The following table contains calculated values: the ionisation energy and band gap of 12 films that contain oxygen, obtained with revPBE in SIESTA.

\begin{tabular}{lrrrr}
\hline
crystal & crystal structure & film & ionisation energy (eV) & band gap (eV) \\
\hline
TiSnO4(010) & – & 10 Å, O at the surface & 6.98 & 1.36 \\
In2O3(0001) & R-3c & 7.4 Å & 6.77 & 1.61 \\
TiO2(001) & rutile & 5.9 Å & 6.68 & 2.68 \\
YTaO4(100) & I-4m2 & 8.0 Å & 6.21 & 3.52 \\
HfO2(001) & rutile & 6.4 Å & 6.18 & 4.30 \\
Nb2O5(100) & C2/m & 12.9 Å & 5.52 & 1.38 \\
HfGeO4(10-10) & P6\_3mc & 5.2 Å & 5.43 & 1.24 \\
Ag6SO2(111) & – & 8 Å, S at the surface & 5.39 & 0.94 \\
Ag6SeO2(111) & – & 8 Å, Se at the surface & 5.24 & 0.88 \\
Ta2O5(010) & Pmmn & 13.1 Å & 5.23 & 1.13 \\
Ag2O(111) & – & 8 Å, O at the surface & 5.22 & 0.67 \\
NaBiO2(001) & C2/c & 7.2 Å & 3.96 & 1.34 \\
\hline
\end{tabular}

On the whole, the crystals with the higher ionisation energy are also those with the larger band gap. Compare TiSnO4(010) with HfO2(001). The ionisation energy is higher for TiSnO4(010) (6.98 eV, against 6.18 eV), while the band gap of TiSnO4(010) is smaller (1.36 eV, against 4.30 eV). Comparing Ag6SO2(111) with NaBiO2(001) yields one more exception: the ionisation energy is higher for Ag6SO2(111) (5.39 eV) than for NaBiO2(001) (3.96 eV), but the band gap of Ag6SO2(111) (0.94 eV) is smaller than that of NaBiO2(001) (1.34 eV). TiSnO4(010) shows the highest ionisation energy in the table (6.98 eV), while the lowest belongs to NaBiO2(001) (3.96 eV).